Band gap and volume per atom of crystals that contain oxygen

Here are 8 crystals that contain oxygen, with their band gap and volume per atom as calculated with AM05 using Quantum ESPRESSO 7.5. No calculation was needed for the mean atomic mass, which the formula determines.

| crystal | structure | band gap (eV) | mean atomic mass (u) | volume per atom (Å³) |
|---|---|---|---|---|
| LiCoO2 | R-3m | 1.058 | 24 | 7.937 |
| LaLuO3 | P3m1 | 4.219 | 72 | 14.146 |
| InAgO | P4/mmm | 0.000 | 80 | 17.104 |
| Ta2O5 | C2/m | 3.294 | 63 | 18.114 |
| Zr3HfO8 | P-42m | 4.119 | 48 | 11.117 |
| SrPbO3 | Imma | 0.505 | 69 | 14.903 |
| LuYO3 | P3m1 | 4.385 | 62 | 12.702 |
| SiGeN2O | P2_1 | 3.770 | 29 | 12.998 |

Ta2O5 tops the list for volume per atom with 18.114 Å³, while LiCoO2 comes last with 7.937 Å³. Where the volume per atom is larger, the mean atomic mass is mostly higher too. Ta2O5 and LaLuO3 go against this tendency. Ta2O5 has the larger volume per atom (18.114 Å³ against 14.146 Å³), yet its mean atomic mass is lower than that of LaLuO3: 63 u compared with 72 u.